The following table holds 8 single layers that contain oxygen together with their ionisation energy and band gap, all calculated by me with HSE06 in VASP. I did not relax the structures again, as this had been done beforehand with LDA.

| crystal | ionisation energy (eV) | band gap (eV) |
|---|---|---|
| TiO2 | 9.386 | 4.5 |
| ZrSnO4 | 9.109 | 4.4 |
| ZrO2 | 8.928 | 6.4 |
| CrClO | 7.405 | 3.4 |
| MgO | 5.979 | 4.3 |
| SnO | 5.952 | 3.2 |
| PbO | 5.376 | 3.7 |
| ZnO | 4.910 | 2.3 |

Crystals with a larger band gap mostly have a higher ionisation energy as well. Not every pair follows this. For ZrO2 the band gap is 6.4 eV and for TiO2 it is 4.5 eV, so ZrO2 has the larger band gap, yet the ionisation energy of ZrO2, 8.928 eV, is lower than that of TiO2, 9.386 eV.